The table lists the volume per atom and density of 8 crystals of three elements, calculated with r2SCAN in the unnamed plane-wave code. The mean atomic mass follows directly from each formula and is not a calculated quantity.

```
crystal   structure  volume per atom (Å³)  mean atomic mass (u)  density (g/cm³)
KH3F4          R-3c                  11.3                  14.8              2.2
Cs2PtH6       Fm-3m                  20.1                  51.9              4.3
GaInP2        P-4m2                  22.9                  61.6              4.5
Ga4Sb3P        Pmm2                  26.5                  84.4              5.3
GeSb4Te7      P-3m1                  33.0                 121.1              6.1
GeSn3O8        Pmm2                  11.3                  46.4              6.8
In2BiN        P-4m2                  24.1                 113.2              7.8
Al2CdAu4        I-4                  21.7                 136.3             10.4
```

A higher density generally goes with a higher mean atomic mass. Compare GeSn3O8 and GaInP2. The density is higher for GeSn3O8 (6.8 g/cm³) than for GaInP2 (4.5 g/cm³), while the mean atomic mass is lower for GeSn3O8 (46.4 u) than for GaInP2 (61.6 u). The volume per atom of GaInP2 is 22.9 Å³, that of GeSn3O8 is 11.3 Å³. Since density is mean atomic mass over volume per atom, the larger volume makes GaInP2 less dense than GeSn3O8, despite its heavier atoms. No crystal in the table exceeds the density of Al2CdAu4, which is 10.4 g/cm³. None falls below that of KH3F4, which is 2.2 g/cm³.